Consider the following 15 crystals that contain antimony. Their Young's modulus and mean nearest-neighbour distance were calculated using UPET at the PET-OMat-S level, and the results are given in the table. We should add that the mean atomic mass comes from the formula of each crystal rather than from the calculations.

| crystal | structure | Young's modulus (GPa) | mean nearest-neighbour distance (Å) | mean atomic mass (u) |
|---|---|---|---|---|
| BiSb3 | Fm-3m | 26.5 | 3.333 | 143.6 |
| AgSb | P4/mmm | 23.7 | 3.178 | 114.8 |
| HfTiCuSb3 | Pmm2 | 114.0 | 2.844 | 109.2 |
| AlGaIn3Sb5 | P1 | 53.7 | 2.750 | 105.0 |
| AlGa2In3Sb6 | C2 | 54.9 | 2.754 | 103.5 |
| Al2GaIn2Sb5 | C2 | 58.4 | 2.732 | 96.2 |
| In6SbAs4P | P3m1 | 60.7 | 2.671 | 95.1 |
| In4SbAsP2 | R3m | 63.2 | 2.633 | 89.7 |
| InB2Sb3 | Imm2 | 95.5 | 2.400 | 83.6 |
| Mn2Co2SbAs | P-4m2 | 148.6 | 2.431 | 70.7 |
| BSb | wurtzite | 194.4 | 2.280 | 66.3 |
| Al3GaSbAs3 | R3m | 90.1 | 2.522 | 62.1 |
| Al3GaSbAs2P | Cm | 92.2 | 2.472 | 56.7 |
| Al8SbAs7 | Pm | 96.4 | 2.492 | 53.9 |
| AlFe2SbO6 | R3 | 206.5 | 1.981 | 35.6 |

At one end of the range of Young's moduli stands AlFe2SbO6, with 206.5 GPa. At the other end is AgSb, with 23.7 GPa. As a general tendency, where the mean nearest-neighbour distance is larger, the Young's modulus is lower. Compare HfTiCuSb3 with In4SbAsP2. The mean nearest-neighbour distance of HfTiCuSb3 is larger (2.844 Å against 2.633 Å), while its Young's modulus is higher (114.0 GPa against 63.2 GPa).